Each of the 12 crystals that contain zinc below appears with its elastic constant C12 and Young's modulus, computed with SevenNet-0 in SevenNet.

```
crystal	C12 (GPa)	Young's modulus (GPa)
ZnAl3 (P6_3/mmc)	61.3	38.9
Zn2GeSnAs4 (I-4)	45.0	40.9
ZnCuO2 (P-4m2)	98.6	64.0
Zn3O4 (Fd-3m)	133.4	82.6
Mg6ZnS7 (R-3m)	52.2	85.4
Mg3ZnS4 (Pm-3m)	55.5	93.3
MgZnO2 (P-4m2)	57.1	114.0
ScZn3InO6 (R3m)	133.0	119.8
Sc2Zn2O5 (P6_3/mmc)	143.0	130.6
YZnGaO4 (R3m)	112.7	137.8
ZnCo2Si (P4/mmm)	212.5	179.2
ZnSiO3 (R3c)	186.6	299.2
```

Crystals with a higher elastic constant C12 mostly have a higher Young's modulus as well. Compared with Mg6ZnS7, ZnAl3 has the higher elastic constant C12 (61.3 GPa against 52.2 GPa), but its Young's modulus, 38.9 GPa, is lower than the 85.4 GPa of Mg6ZnS7. Among these crystals, the highest Young's modulus belongs to ZnSiO3, at 299.2 GPa, and the lowest to ZnAl3, at 38.9 GPa.